### Crystals of two elements, computed Fermi velocity and formation energy

The table lists Fermi velocity and formation energy for 11 crystals of two elements. All values were calculated with PBEsol in Quantum ESPRESSO 7.5.

| crystal | mean Fermi velocity (×10⁵ m/s) | formation energy (eV/atom) |
|---|---|---|
| AgRu (NiAs type) | 3.11 | 0.59 |
| CuRu3 (Cu3Au type) | 3.17 | 0.39 |
| NiRu3 (Immm) | 3.45 | 0.34 |
| NiW (R-3m) | 4.28 | 0.24 |
| CoPd (CsCl type) | 2.39 | 0.21 |
| CoRh (NiAs type) | 3.11 | 0.08 |
| NiCu3 (Cmmm) | 5.47 | 0.05 |
| MnFe2 (CdI2 type) | 3.08 | 0.05 |
| SnPb (CsCl type) | 12.70 | 0.04 |
| Pt3Rh (Cmmm) | 3.42 | 0.00 |
| TiH2 (fluorite) | 1.95 | −0.61 |

- In this table, the Fermi velocity does not follow the formation energy in any clear way.
- 3 crystals contain ruthenium. Their mean formation energy is 0.44 eV/atom. For the others it is 0.01 eV/atom.
- AgRu has the highest formation energy in the table, 0.59 eV/atom. The lowest formation energy belongs to TiH2, with −0.61 eV/atom.